**Computed band gaps for crystals that contain carbon**

For 7 crystals that contain carbon, we calculated the band gaps with RS-DDH, using VASP. The results are collected in the table below. The geometries used throughout were relaxed beforehand with r2SCAN+D3(BJ), a different method from the one used for the properties. The mean atomic mass is not produced by the calculations but is fixed by the formula.

| crystal | mean atomic mass (u) | band gap (eV) |
|---|---|---|
| H8C9O (P2_1/c) | 7.34 | 4.8 |
| H8C13O (P2/c) | 8.19 | 4.3 |
| H8C9S (P2_1/c) | 8.23 | 4.7 |
| H8C13S (P2/c) | 8.92 | 4.0 |
| H8SeC9 (P2_1/c) | 10.84 | 4.5 |
| H8SeC13 (P2/c) | 11.05 | 3.9 |
| TeH8C13 (P2/c) | 13.26 | 3.7 |

As a rule, though not a strict one, the mean atomic mass decreases as the band gap increases. One departure concerns H8C9S and H8C13O. With 4.7 eV, H8C9S has a larger band gap than H8C13O with 4.3 eV, but its mean atomic mass is higher: 8.23 u compared with 8.19 u. Of all the entries, H8C9O reaches the largest band gap (4.8 eV), while TeH8C13 has the smallest band gap (3.7 eV).